# Calculated mean nearest-neighbour distance and band gap for crystals of three elements

Below are 16 crystals of three elements with their mean nearest-neighbour distance and band gap. Each value was calculated in SIESTA with AM05.

| crystal | structure | mean nearest-neighbour distance (Å) | band gap (eV) |
|---|---|---|---|
| ZnCd3Au4 | R-3m | 2.87 | 0.0 |
| PtBiSe | P2_13 | 2.67 | 0.0 |
| AlIn3Pd2 | Cmmm | 2.65 | 0.0 |
| TiTaSi | Pnma | 2.56 | 0.0 |
| AlIn3As4 | Pmm2 | 2.56 | 0.2 |
| TaVSe5 | P2/m | 2.44 | 0.0 |
| Zr2CN | P4/mmm | 2.31 | 0.0 |
| Y2Ga3N5 | R-3m | 2.23 | 1.2 |
| ZnBeS2 | R3m | 2.16 | 2.8 |
| Sr2AgO4 | I4/mmm | 2.14 | 0.0 |
| Mg3ZnO4 | P4/mmm | 2.11 | 2.6 |
| Ga2InN3 | I-4m2 | 2.00 | 0.7 |
| Ta2ZnO6 | P4_2/mnm | 1.99 | 2.7 |
| MgZnO2 | P-4m2 | 1.98 | 2.0 |
| NbNO | I4_1md | 1.94 | 1.0 |
| LiHS | Ama2 | 1.76 | 3.4 |

In most cases, the band gap is smaller where the mean nearest-neighbour distance is larger. This is a tendency, not a rule. The trend does not hold for ZnBeS2 and NbNO. Mean nearest-neighbour distance: 2.16 Å for ZnBeS2, 1.94 Å for NbNO. Band gap: 2.8 eV for ZnBeS2, 1.0 eV for NbNO. So ZnBeS2 has the larger mean nearest-neighbour distance, but its band gap is larger. The mean nearest-neighbour distance is almost equal for Sr2AgO4 and Mg3ZnO4, at 2.14 Å and 2.11 Å. The band gap is not: 0.0 eV for Sr2AgO4, 2.6 eV for Mg3ZnO4.